Crystals that contain sodium: minimum direct gaps

This table gives calculated values of minimum direct gaps for 15 crystals that contain sodium. The calculations were done with PBE0@PBE in GPAW 26.7.0. Note for beginners: the structures were not relaxed with the same method. That step was done beforehand with PBEsol. The mean atomic mass is fixed by the formula alone, so it does not depend on the calculations.

```json
[
  {"crystal": "NaBiTe2", "structure": "R3m", "minimum direct gap (eV)": 2.193, "mean atomic mass (u)": 121.79},
  {"crystal": "NaBiTe2", "structure": "R-3m", "minimum direct gap (eV)": 2.455, "mean atomic mass (u)": 121.79},
  {"crystal": "Na2CdSe2", "structure": "Ibam", "minimum direct gap (eV)": 2.796, "mean atomic mass (u)": 63.27},
  {"crystal": "NaSrAs", "structure": "P-62m", "minimum direct gap (eV)": 2.288, "mean atomic mass (u)": 61.84},
  {"crystal": "Na3CaYSe4", "structure": "P-43m", "minimum direct gap (eV)": 4.421, "mean atomic mass (u)": 57.09},
  {"crystal": "Ba2NaClO6", "structure": "Fm-3m", "minimum direct gap (eV)": 3.660, "mean atomic mass (u)": 42.91},
  {"crystal": "Na2TaNbO6", "structure": "Fm-3m", "minimum direct gap (eV)": 4.469, "mean atomic mass (u)": 41.58},
  {"crystal": "NaIO4", "structure": "I4_1/a", "minimum direct gap (eV)": 4.720, "mean atomic mass (u)": 35.65},
  {"crystal": "NaNbO3", "structure": "R3c", "minimum direct gap (eV)": 5.266, "mean atomic mass (u)": 32.78},
  {"crystal": "Na3PS4", "structure": "I-43m", "minimum direct gap (eV)": 4.101, "mean atomic mass (u)": 28.52},
  {"crystal": "NaAsF6", "structure": "Fm-3m", "minimum direct gap (eV)": 8.498, "mean atomic mass (u)": 26.49},
  {"crystal": "Na4GeO4", "structure": "P-1", "minimum direct gap (eV)": 5.459, "mean atomic mass (u)": 25.40},
  {"crystal": "NaLiS2", "structure": "P6_3/mmc", "minimum direct gap (eV)": 2.713, "mean atomic mass (u)": 23.51},
  {"crystal": "Na2HCl", "structure": "R-3m", "minimum direct gap (eV)": 5.910, "mean atomic mass (u)": 20.61},
  {"crystal": "NaC", "structure": "I4_1/acd", "minimum direct gap (eV)": 5.487, "mean atomic mass (u)": 17.50}
]
```

Broadly speaking, where the minimum direct gap is larger, the mean atomic mass is lower. Compared with NaLiS2, Na2TaNbO6 has the larger minimum direct gap (4.469 eV against 2.713 eV), yet its mean atomic mass of 41.58 u is higher than the 23.51 u of NaLiS2. Of the crystals in the table, NaAsF6 has the largest minimum direct gap, at 8.498 eV, and NaBiTe2 (R3m) has the smallest, at 2.193 eV.

Bear in mind that these calculations cannot show whether every one of these crystals can be made. Some of them exist only on paper.